The table lists the shear modulus, lattice parameter a and bulk modulus of 6 crystals of space group Fm-3m, calculated with PW91 in SIESTA. Unlike the other columns, the mean atomic mass follows directly from the formula. Calculations of this kind do not show whether all of these crystals can be made, and some exist only on paper.

| crystal | shear modulus (GPa) | a (Å) | bulk modulus (GPa) | mean atomic mass (u) |
|---|---|---|---|---|
| Li3P | 36.6 | 6.00 | 44 | 12.95 |
| Li3As | 30.8 | 6.16 | 37 | 23.94 |
| Li3Bi | 23.4 | 6.75 | 29 | 57.45 |
| SrTi2PbO6 | 107.9 | 7.90 | 184 | 48.65 |
| Cs2NaInF6 | 20.9 | 9.03 | 38 | 51.76 |
| Cs2CaHgF6 | 22.1 | 9.20 | 53 | 62.05 |

Mean atomic mass and shear modulus mostly move in opposite directions here. One exception: Li3Bi has a higher mean atomic mass than Cs2NaInF6 (57.45 u against 51.76 u), while its shear modulus is higher (23.4 GPa against 20.9 GPa). The shear modulus is highest for SrTi2PbO6 (107.9 GPa) and lowest for Cs2NaInF6 (20.9 GPa).